## Calculated distance to the site's neighbours and density of states near the Fermi level of point defects in crystals that contain nitrogen

Below are distance to the site's neighbours and density of states near the Fermi level of 17 point defects in crystals that contain nitrogen, all computed with PBE in CP2K.

| crystal | crystal structure | defect | mean distance to neighbours (Å) | DOS within 0.4 eV of the Fermi level (states/eV per atom) |
|---|---|---|---|---|
| VN | NiAs type | 25% O | 2.1246 | 0.560 |
| AlWN2 | P3m1 | 11.1% Co | 1.8670 | 0.479 |
| WMoN2 | P6_3/mmc | 25% O | 2.4009 | 0.462 |
| MoN | P6_3mc | 12.5% W | 2.1620 | 0.406 |
| TiN | rock salt | 12.5% O | 2.2216 | 0.390 |
| Ta3Cr3W2N4 | P4mm | 25% C | 2.1842 | 0.388 |
| Hf2Ti3N5 | R-3m | 20% C | 2.2366 | 0.368 |
| ZrHf2TiN4 | P2/m | 6.25% O | 2.3536 | 0.366 |
| ZrNbCN | R3m | 25% B | 2.2806 | 0.337 |
| ZrTiRuN3 | P3m1 | 8.33% S | 2.4417 | 0.329 |
| RbWN2F | P4/mmm | 25% C | 2.0914 | 0.323 |
| TaNb4N5 | Amm2 | 20% F | 2.6070 | 0.323 |
| AlIn5Sb4N2 | Pm | 20% Ge | 1.9462 | 0.295 |
| ZrHf5N6 | P2/m | 8.33% C | 2.2574 | 0.287 |
| HfN | NiAs type | 25% Zr, −3% biaxial strain in the (0001) plane | 2.2757 | 0.283 |
| TaVN2 | P-6 | 16.7% Nb | 2.1678 | 0.240 |
| HfAlN | Pmn2_1 | 12.5% C | 2.0115 | 0.200 |

No clear link between density of states near the Fermi level and distance to the site's neighbours appears here. Of all entries, VN with 25% O has the highest density of states near the Fermi level (0.560 states/eV per atom) and HfAlN with 12.5% C the lowest (0.200 states/eV per atom).